Calculated gap between filled and empty levels, maximum atomic spin moment and substitution energy for point defects in crystals that contain tantalum

The following table gives gap between filled and empty levels, maximum atomic spin moment and substitution energy for 6 point defects in crystals that contain tantalum, as calculated by Quantum ESPRESSO at the PBEsol level.

```
crystal    crystal structure                      defect  gap between filled and empty levels (eV)  max. spin moment of an atom (μB)  substitution energy (eV)
Ta2O5                   Cmmm   N-doped, cell of 28 atoms                                      0.62                               0.6                      5.26
ScTaPb2O6               Amm2  Cu-doped, cell of 40 atoms                                      0.74                               0.6                      2.89
LiTaO3                  Cmcm   N-doped, cell of 30 atoms                                      0.72                               0.5                      5.31
Li3TaO4                 C2/c   P-doped, cell of 32 atoms                                      0.10                               0.3                      7.43
LaScTa2O8                 Cm   P-doped, cell of 24 atoms                                      0.47                               0.3                      6.03
Li2TaNbO6                 R3  Zr-doped, cell of 40 atoms                                      0.00                               0.1                      1.59
```

The largest value of gap between filled and empty levels belongs to Cu-doped ScTaPb2O6 (0.74 eV), the smallest to Zr-doped Li2TaNbO6 (0.00 eV). Crystals with a larger gap between filled and empty levels tend to have a larger maximum atomic spin moment. The tendency does not hold for N-doped LiTaO3 compared with N-doped Ta2O5. Although N-doped LiTaO3 has the larger gap between filled and empty levels (0.72 eV, against 0.62 eV for N-doped Ta2O5), its maximum atomic spin moment of 0.5 μB is smaller than the 0.6 μB of N-doped Ta2O5. The 3 crystals that contain lithium have a mean gap between filled and empty levels of 0.27 eV. For the others, the mean is 0.61 eV. Neutral defects only. Atoms added or removed are exchanged with the pure elements.